In the table, 10 crystals that contain sulfur are listed together with their density of states near the Fermi level, band gap and mean nearest-neighbour distance, obtained from r2SCAN calculations performed in VASP 6.6.1. The mean atomic mass in the table is not a calculated result but follows from the chemical formula.

```
crystal       structure  DOS within 0.2 eV of the Fermi level (states/eV per atom)  mean atomic mass (u)  band gap (eV)  mean nearest-neighbour distance (Å)
Hg5Te4S             R3m                                                      0.049                   155            0.0                                 2.76
GdS         zinc blende                                                      1.038                    95            0.0                                 2.69
TaSnS2         P6_3/mmc                                                      0.274                    91            0.0                                 2.56
Cd4SnSe3S2         R-3m                                                      0.102                    87            0.0                                 2.81
VPdTe2S2           P2/m                                                      0.604                    79            0.0                                 2.45
GeSb2S4            R-3m                                                      0.375                    63            0.0                                 2.52
V2SeS              Imm2                                                      0.815                    53            0.0                                 2.43
ZrMoS4             Cmmm                                                      0.765                    53            0.0                                 2.43
TiMoS3           P2_1/m                                                      0.366                    48            0.0                                 2.39
NiS                 R3m                                                      0.471                    45            0.0                                 2.25
```

In general, the mean atomic mass is higher where the mean nearest-neighbour distance is larger. A counterexample is Cd4SnSe3S2, whose mean nearest-neighbour distance (2.81 Å) is larger than that of GdS (2.69 Å) but whose mean atomic mass (87 u) is lower than the value for GdS (95 u). The mean nearest-neighbour distances range from 2.25 Å for NiS to 2.81 Å for Cd4SnSe3S2.